Fermi velocity and density of states near the Fermi level of crystals that contain carbon

We calculated the Fermi velocity and density of states near the Fermi level of 9 crystals that contain carbon with rSCAN in GPAW. The table gives the values. Structural relaxation had been carried out earlier with r2SCAN, and the relaxed structures were used as given. The mean atomic mass was taken from the chemical formula and was not calculated.

| crystal | structure | mean Fermi velocity (×10⁵ m/s) | mean atomic mass (u) | DOS within 0.2 eV of the Fermi level (states/eV per atom) |
|---|---|---|---|---|
| SiC | WC type | 11.393 | 20 | 0.26 |
| Si3C | P3m1 | 4.788 | 24 | 0.18 |
| ZrNbCN | P4/mmm | 8.117 | 53 | 0.36 |
| TiWSiC | R3m | 3.937 | 68 | 0.68 |
| HfNbCN | P4/mmm | 8.482 | 74 | 0.34 |
| NbWSiC | R3m | 4.031 | 79 | 0.75 |
| HfTaC2 | P4/mmm | 8.565 | 96 | 0.25 |
| TaC | WC type | 3.752 | 96 | 0.80 |
| TaWSiC | R3m | 4.340 | 101 | 0.70 |

The Fermi velocity ranged from 3.752 ×10⁵ m/s for TaC to 11.393 ×10⁵ m/s for SiC, so these two crystals had the lowest and the highest Fermi velocity in the set. Across the table, the density of states near the Fermi level was generally lower for crystals whose Fermi velocity was higher. Against this tendency, SiC had a higher Fermi velocity than Si3C (11.393 ×10⁵ m/s against 4.788 ×10⁵ m/s) but a density of states near the Fermi level that was higher (0.26 states/eV per atom against 0.18 states/eV per atom). Among the crystals in the table, 3 contain tungsten. Their mean Fermi velocity came to 4.103 ×10⁵ m/s, while the remaining crystals averaged 7.516 ×10⁵ m/s.